Below are the gap between filled and empty levels, change in volume per atom and distance to the site's neighbours of 6 arsenic-doped crystals. Every value was computed with PBEsol using the unnamed plane-wave code.

```
crystal  crystal structure                      defect  gap between filled and empty levels (eV)  change in volume (%)  mean distance to neighbours (Å)
Ga7InP8              I-4m2  As-doped, cell of 32 atoms                                      1.28                 0.735                            2.442
AlSb           zinc blende  As-doped, cell of 54 atoms                                      0.42                 0.459                            2.772
Ca3GeO               Pm-3m  As-doped, cell of 40 atoms                                      0.00                -0.173                            3.326
HgTe           zinc blende  As-doped, cell of 32 atoms                                      0.00                 0.632                            2.811
Al2O3                 R-3c  As-doped, cell of 40 atoms                                      3.79                 2.691                            2.095
SnO2                  Pbcn  As-doped, cell of 24 atoms                                      0.00                 8.822                            2.291
```

In this set, As-doped Ca3GeO has the smallest change in volume per atom, at -0.173 %, and As-doped SnO2 the largest change in volume per atom, at 8.822 %. A larger distance to the site's neighbours tends to go with a smaller change in volume per atom, although not in every case. One exception is As-doped HgTe against As-doped AlSb: As-doped HgTe has the larger distance to the site's neighbours (2.811 Å against 2.772 Å), yet its change in volume per atom is larger, at 0.632 % compared with 0.459 %. Taking only the 3 crystals that contain oxygen, the mean change in volume per atom is 3.780 %. For the others it is 0.609 %.